We calculated density of states near the Fermi level and Fermi velocity for 9 crystals that contain sulfur with PBE, using Elk. The table gives the results. The underlying structures come from a prior relaxation with PBEsol. The mean atomic mass column follows directly from each formula and was not calculated.

| crystal | DOS within 0.2 eV of the Fermi level (states/eV per atom) | mean atomic mass (u) | mean Fermi velocity (×10⁵ m/s) |
|---|---|---|---|
| TiS (NiAs type) | 0.551 | 40 | 2.7 |
| GaCuSO (P3m1) | 0.293 | 45 | 3.8 |
| CuS (rock salt) | 0.506 | 48 | 7.8 |
| CuS (P4_2/mmc) | 0.388 | 48 | 6.3 |
| Zn2SeS (P4/mmm) | 0.204 | 60 | 4.0 |
| Zn2TeS (P4/mmm) | 0.293 | 73 | 5.6 |
| LaS (rock salt) | 0.553 | 85 | 7.1 |
| LuS (rock salt) | 0.404 | 104 | 9.6 |
| HgPbTeS (P4/mmm) | 0.350 | 142 | 6.6 |

The Fermi velocity and the mean atomic mass largely follow each other: a higher Fermi velocity usually comes with a higher mean atomic mass. The trend does not hold for CuS (rock salt) and Zn2TeS. With 7.8 ×10⁵ m/s against 5.6 ×10⁵ m/s, the Fermi velocity of CuS (rock salt) is higher, while its mean atomic mass, 48 u against 73 u, is lower. The Fermi velocity ranges from 2.7 ×10⁵ m/s for TiS to 9.6 ×10⁵ m/s for LuS.